**Summary of surface energy and mean nearest-neighbour distance in films that contain selenium**

Below are surface energy and mean nearest-neighbour distance of 12 films that contain selenium, all computed with PET-MAD-S 1.6 using UPET.

```
crystal            crystal structure    film  surface energy (J/m²)  mean nearest-neighbour distance (Å)
Pb2SeS(11-20)                   R-3m   6.5 Å                    0.6                               2.7987
GeSe2(110)                     I-42d  12.8 Å                    0.5                               2.3178
Ga2SeS2(100)                    Imm2   5.6 Å                    0.5                               2.2279
Zn4CdSeS4(11-20)                 R3m   7.8 Å                    0.5                               2.3129
MgSe(001)                  rock salt  13.6 Å                    0.4                               2.6959
Pb5SeS4(100)                    C2/m  12.3 Å                    0.4                               2.7732
Zn2SeS(11-20)                    R3m   3.9 Å                    0.4                               2.2829
MgHg2SeS2(100)                 I-4m2   6.3 Å                    0.4                               2.4950
ZnHgSe2(11-20)                   R3m   6.2 Å                    0.3                               2.4643
Cd3TeSeS(010)                     Cm   4.3 Å                    0.3                               2.5399
Zn2Hg2SeS3(11-20)               P3m1   4.1 Å                    0.3                               2.3360
Pb5Se2S3(010)                   Immm   6.1 Å                    0.1                               2.7123
```

The largest mean nearest-neighbour distance belongs to Pb2SeS(11-20) (2.7987 Å), the smallest to Ga2SeS2(100) (2.2279 Å). Here the surface energy and the mean nearest-neighbour distance are not clearly related.